C-axis lattice thermal conductivity at 300 K, density and mean nearest-neighbour distance, calculated with PBEsol in the unnamed plane-wave code, for 16 crystals that contain indium. Values are below. Not computed: mean atomic mass. It is fixed by the formula. A calculation like this does not prove a crystal can be made. Some entries here are paper crystals only.

```
crystal      structure  c-axis lattice thermal conductivity at 300 K (W/(m K))  density (g/cm³)  mean nearest-neighbour distance (Å)  mean atomic mass (u)
AlIn5Sb3As3       P3m1                                                    4.91            5.425                                2.661                 99.26
InTlTe2         I4/mcm                                                    0.88            7.574                                3.008                143.60
InN                R3m                                                   66.78            6.905                                2.158                 64.41
AlIn2As3          P3m1                                                   13.31            5.064                                2.540                 80.23
RbInTe2         I4/mcm                                                    1.74            5.360                                3.037                113.87
Al3Ga2InSb6       P3m1                                                    8.90            4.944                                2.674                 88.81
Mg2GaIn3O8        R-3m                                                   15.92            5.735                                2.045                 42.20
Al2GaInP4         P3m1                                                   18.93            3.493                                2.385                 45.30
KInTe2          I4/mcm                                                    2.42            5.108                                3.026                102.28
GaIn6Sb7           R3m                                                    8.13            5.659                                2.784                115.07
AlGaIn2P4          R3m                                                   23.91            4.106                                2.405                 56.28
In6SbAs4P         P3m1                                                    7.50            5.497                                2.632                 95.11
Al3GaIn2As6       P3m1                                                    7.91            4.686                                2.484                 69.15
GaIn6As7           R3m                                                   13.18            5.551                                2.594                 91.65
Ga3In2P5           R3m                                                   20.73            4.444                                2.400                 59.37
In7Sb6As           R3m                                                    7.72            5.665                                2.780                114.94
```

Trend: larger mean nearest-neighbour distance, lower c-axis lattice thermal conductivity at 300 K. It holds for most rows, not all. GaIn6Sb7 is an exception with respect to AlIn5Sb3As3. Its mean nearest-neighbour distance is larger (2.784 Å against 2.661 Å), but its c-axis lattice thermal conductivity at 300 K is higher (8.13 W/(m K) against 4.91 W/(m K)). The c-axis lattice thermal conductivity at 300 K of InN is the highest here, 66.78 W/(m K). That of InTlTe2 is the lowest, 0.88 W/(m K). Of these crystals, 3 contain tellurium. Their c-axis lattice thermal conductivities at 300 K average 1.68 W/(m K), against 16.76 W/(m K) for the others.